### Calculated volume per atom and band gap for crystals that contain oxygen

The table lists the volume per atom and band gap of 10 crystals that contain oxygen, all calculated with PBEsol in SIESTA.

```
crystal     structure  volume per atom (Å³)  band gap (eV)
LuVO4          I4_1/a                11.237          2.481
Ca2CuO3          Immm                12.278          0.000
Li2Ta2PbO7     I4/mmm                11.874          2.160
Ba2CaMoO6        I4/m                14.557          2.116
NiCuO2         I4_122                10.229          0.000
SbO2         fluorite                12.408          0.000
HfSiO4          F-43m                23.072          5.264
KBa4Sb3O       I4/mcm                35.296          1.048
Sr2PbO4        I4/mmm                16.451          1.109
Zr3Hf2O10        C2/m                10.794          3.363
```

Between band gap and volume per atom the table reveals no consistent trend. With PBEsol, calculated band gaps generally fall short of those found by measurement.